**Density of states at the Fermi level and mean nearest-neighbour distance for a set of films that contain molybdenum**

PBE calculations in VASP 6.6.1 gave the density of states at the Fermi level and mean nearest-neighbour distance listed here for 7 films that contain molybdenum.

\begin{tabular}{lrrrr}
\hline
crystal & crystal structure & film & DOS at the Fermi level (states/eV per atom) & mean nearest-neighbour distance (Å) \\
\hline
V2Mo3N5(11-20) & – & 7 Å, V at the surface & 0.6 & 2.080 \\
Ti2Mo3N5(11-20) & – & 7 Å, Ti at the surface & 0.4 & 2.095 \\
MoN(11-20) & – & 7 Å, Mo at the surface & 0.8 & 2.122 \\
Nb2Mo3N5(11-20) & – & 7 Å, Nb at the surface & 0.6 & 2.127 \\
HfMoP2(010) & Imm2 & 6.8 Å & 0.8 & 2.503 \\
TaMo(100) & Cmmm & 6.5 Å & 1.7 & 2.652 \\
TiMo(010) & Cmmm & 11.7 Å & 1.2 & 2.678 \\
\hline
\end{tabular}

In most pairs of crystals, the one with the larger mean nearest-neighbour distance also has the higher density of states at the Fermi level. Ti2Mo3N5(11-20) goes against this: its mean nearest-neighbour distance is larger than that of V2Mo3N5(11-20) (2.095 Å against 2.080 Å), yet its density of states at the Fermi level is lower (0.4 states/eV per atom against 0.6 states/eV per atom).